## Crystals that contain silicon: densities of states near the Fermi level

The table below lists densities of states near the Fermi level for 7 crystals that contain silicon, calculated with WC in SIESTA 5.4.2. The input structures are PBE-relaxed. The mean atomic mass is not a calculated result. It follows directly from the formula.

| crystal | structure | DOS within 0.2 eV of the Fermi level (states/eV per atom) | mean atomic mass (u) |
|---|---|---|---|
| Pt2SiGe | Pmma | 0.183 | 123 |
| WSiGe | C2/m | 0.189 | 95 |
| TaReSi4 | C2/m | 0.199 | 80 |
| Pt2SiGe | Pmn2_1 | 0.240 | 123 |
| TiSi2 | Cmcm | 0.269 | 35 |
| HfTiSi2 | P2_1/m | 0.287 | 71 |
| CoNi3Si4 | Pm | 0.295 | 43 |

- The density of states near the Fermi level of CoNi3Si4 is the highest in the set (0.295 states/eV per atom), and that of Pt2SiGe (Pmma) is the lowest (0.183 states/eV per atom).
- Sorting by density of states near the Fermi level roughly reverses the order by mean atomic mass, with a higher density of states near the Fermi level usually meaning a lower mean atomic mass.
- Pt2SiGe (Pmn2_1) goes against this: its density of states near the Fermi level is higher than that of WSiGe (0.240 states/eV per atom against 0.189 states/eV per atom), yet its mean atomic mass is higher (123 u against 95 u).
- Splitting the table, the 3 crystals that contain germanium average 0.204 states/eV per atom in density of states near the Fermi level, against 0.263 states/eV per atom for all others.